Listed below are the net spin moments per atom of 7 crystals of space group Cmmm, as calculated in the unnamed plane-wave code with r2SCAN. The calculations were performed on crystal structures that had first been relaxed with PBEsol. Unlike the other columns, the mean atomic mass is not calculated but is determined by the formula alone.

| crystal | mean atomic mass (u) | net moment per atom (μB) |
|---|---|---|
| Fe6Ni3IrRu2 | 75 | 1.9 |
| Ni3Pd | 71 | 0.7 |
| Fe4TeSeO12 | 35 | 0.6 |
| Mn3Co2IrGe6 | 76 | 0.5 |
| VSbO4 | 39 | 0.3 |
| MnFeF4 | 31 | 0.2 |
| SrEu | 120 | 0.0 |

Among these crystals, the net spin moment per atom is largest for Fe6Ni3IrRu2 (1.9 μB) and smallest for SrEu (0.0 μB). For the crystals considered here, the mean atomic mass and the net spin moment per atom vary largely independently of each other. The mean net spin moment per atom is 0.9 μB for the 3 crystals that contain iron and 0.4 μB for those that do not.